This table contains calculated mean nearest-neighbour distances for 10 crystals of space group P-6m2 that contain selenium. Method: SevenNet-l3i5. Code: SevenNet. The mean atomic mass is not a calculated result. It follows from the chemical formula.

\begin{tabular}{lrr}
\hline
crystal & mean atomic mass (u) & mean nearest-neighbour distance (Å) \\
\hline
Cu3SeS2 & 55.6 & 2.2650 \\
NiCu2Se3 & 70.4 & 2.3535 \\
Fe3Se2S & 59.6 & 2.3729 \\
Ni2SeS & 57.1 & 2.4289 \\
Fe2TeSe & 79.6 & 2.4798 \\
Cu3Te2Se & 87.5 & 2.5130 \\
AlGaIn2Se6 & 80.0 & 2.6207 \\
La2HSeSF & 68.1 & 2.6279 \\
TaInSe2 & 113.4 & 2.7113 \\
Cr3Te2Se & 81.7 & 2.7811 \\
\hline
\end{tabular}

The mean nearest-neighbour distance ranges from 2.2650 Å for Cu3SeS2 to 2.7811 Å for Cr3Te2Se. The table shows a broad positive relation between mean nearest-neighbour distance and mean atomic mass: a larger mean nearest-neighbour distance usually accompanies a higher mean atomic mass. The trend does not hold for Ni2SeS relative to NiCu2Se3: mean nearest-neighbour distance 2.4289 Å against 2.3535 Å, mean atomic mass 57.1 u against 70.4 u. The crystal with the larger mean nearest-neighbour distance thus has the lower mean atomic mass.